For 11 crystals of space group R-3m that contain carbon, the density, mean nearest-neighbour distance and Fermi velocity were calculated with r2SCAN using the unnamed plane-wave code, and the results are collected in the table below. Whereas the other quantities were calculated, the mean atomic mass is fixed by the chemical formula.

```
crystal,density (g/cm³),mean nearest-neighbour distance (Å),mean Fermi velocity (×10⁵ m/s),mean atomic mass (u)
TaNbC2,11.06,2.2295,7.68,74.47
Nb2SiC,6.60,2.3280,4.68,56.48
TiWC2,10.42,2.1661,6.12,63.93
HfTaC2,13.58,2.2575,7.89,95.87
Nb2C,7.70,2.1822,3.75,65.94
Nb2GaC,7.61,2.3472,5.04,66.89
NbAlC2,5.70,2.1825,7.27,35.98
TiVC2,5.39,2.1025,4.27,30.71
ErVC2,8.71,2.2040,4.45,60.56
VMoC2,7.36,2.1104,5.17,42.73
Hf2GaC,11.30,2.4293,6.70,109.68
```

On the whole, the mean atomic mass is higher where the density is higher. TiWC2 departs from this tendency: its density is higher than that of Nb2GaC (10.42 g/cm³ against 7.61 g/cm³), yet its mean atomic mass is lower (63.93 u against 66.89 u). It may appear surprising that Nb2GaC is less dense than TiWC2, given that its atoms are heavier. The explanation is that they take up more room (14.602 Å³ per atom against 10.189 Å³). As density is mean atomic mass over volume per atom, this is sufficient to account for the difference.